# Exercise on crystals that contain oxygen: band gaps

Using GPAW 26.7.0 at the PBEsol level, we computed the band gaps of 8 crystals that contain oxygen. The table collects these results. Each crystal structure was first relaxed with r2SCAN, and the calculations started from these geometries. Unlike the other values, the mean atomic mass needs no calculation beyond the formula.

```
crystal,band gap (eV),mean atomic mass (u)
SiO2 (P6_422),5.90,20
FeCO3 (R-3c),0.00,23
Cu2H3ClO3 (R-3m),0.00,24
Ti2NbWO8 (Cm),0.00,42
HfSiO4 (F-43m),4.91,45
La4HfTi3O14 (R-3m),3.00,50
ZrNb2Pb3O9 (P4/mmm),0.00,70
Hf2TaIrO8 (Cmm2),0.63,72
```

Knowing the mean atomic mass of a crystal here tells us little about its band gap.